A comparison of minimum direct gaps among crystals of space group Cmm2

Using PBE calculations run in GPAW, the minimum direct gaps were determined for 7 crystals of space group Cmm2. The results are shown below. The geometries were taken from an earlier relaxation with r2SCAN. Of the quantities in the table, the mean atomic mass is the one that follows from the formula rather than from a calculation.

| crystal | minimum direct gap (eV) | mean atomic mass (u) |
|---|---|---|
| Hf2SiGeO8 | 2.86 | 48.8 |
| Ba3ZrTi2O9 | 2.42 | 49.5 |
| Mg3CdTe2S2 | 1.45 | 63.1 |
| Zn3CdTe2S2 | 0.73 | 78.5 |
| Zn2BeCdTe2Se2 | 1.20 | 83.2 |
| MgZn2CdTe2Se2 | 0.95 | 85.1 |
| Zn2CdHgTe2Se2 | 0.20 | 107.1 |

Sorting the crystals by minimum direct gap reveals a general tendency for the mean atomic mass to be lower where the minimum direct gap is larger. Comparing Zn2BeCdTe2Se2 with Zn3CdTe2S2 shows a departure from the tendency: Zn2BeCdTe2Se2 has the larger minimum direct gap (1.20 eV versus 0.73 eV) but the higher mean atomic mass (83.2 u versus 78.5 u). Separating the table into the 4 crystals that contain zinc and the rest gives mean values of the minimum direct gap of 0.77 eV and 2.24 eV respectively. The two ends of the range in minimum direct gap are marked by Hf2SiGeO8, with 2.86 eV, and by Zn2CdHgTe2Se2, with 0.20 eV.